The table below lists the density and volume per atom of 6 crystals that contain germanium, calculated with PET-OMat-S in UPET.

| crystal | structure | density (g/cm³) | volume per atom (Å³) |
|---|---|---|---|
| Si2Ge3Sn6Pb | C2 | 5.360 | 30.814 |
| CaGeP2 | P3m1 | 2.716 | 26.691 |
| Si3Ge5Pb2 | Cm | 5.520 | 25.924 |
| Si7GeSn2 | Imm2 | 3.589 | 23.441 |
| Ru4Ge3Sn | R3 | 9.990 | 15.394 |
| GeSnO3 | Amm2 | 5.709 | 13.922 |

The table suggests that the density generally runs against the volume per atom: crystals whose volume per atom is larger mostly have a density that is lower. The tendency does not hold for Si2Ge3Sn6Pb and CaGeP2. With a larger volume per atom (30.814 Å³ against 26.691 Å³), Si2Ge3Sn6Pb still has a higher density (5.360 g/cm³ against 2.716 g/cm³). Density is the mean atomic mass over the volume per atom, so the larger volume per atom of Si2Ge3Sn6Pb is outweighed by the mass of its atoms. They average 99.46 u, against 43.66 u for CaGeP2, and this is why Si2Ge3Sn6Pb is the denser crystal. In the table, Ru4Ge3Sn has the highest density and CaGeP2 the lowest, with values of 9.990 g/cm³ and 2.716 g/cm³ respectively.